### Minimum direct gap and effective electron mass across crystals that contain aluminium

Here are 17 crystals that contain aluminium. Their minimum direct gap and effective electron mass were calculated with PBE in CP2K. Geometries come from an earlier relaxation with PBEsol.

```
crystal             minimum direct gap (eV)  electron mass (mₑ)
Al3InO6 (Cm)                          3.438               0.357
YScAl2O6 (P2_1/c)                     3.310               0.495
LaLuAl2O6 (Fm-3m)                     3.220               0.447
LuScAl2O6 (I-42m)                     3.051               1.200
BaHfAl2O6 (P4/mmm)                    2.580               0.511
AlGa2BN4 (Pm)                         2.569               0.351
Sc2Al2InN5 (R-3m)                     2.327               0.536
Al2InN3 (Cmc2_1)                      2.323               0.260
BaAlInO4 (R3m)                        2.208               0.331
Sc2AlInN4 (R-3m)                      2.111               0.526
Al4GaInN6 (P3m1)                      1.532               0.304
LiAl4Cu3O8 (C2)                       1.361               0.635
AlGa5As2P4 (Cm)                       1.345               0.129
AlInCu2O4 (C2/m)                      1.071               0.525
Al2In2S5O (C2)                        0.765               0.147
Y2AlBN4 (Pm)                          0.615               0.536
Sc3AlInN5 (I4mm)                      0.354               0.254
```

Sorting by the minimum direct gap does not sort the effective electron mass in any clear way. Mean effective electron mass: 0.602 mₑ for the 5 crystals that contain scandium, 0.378 mₑ for the others.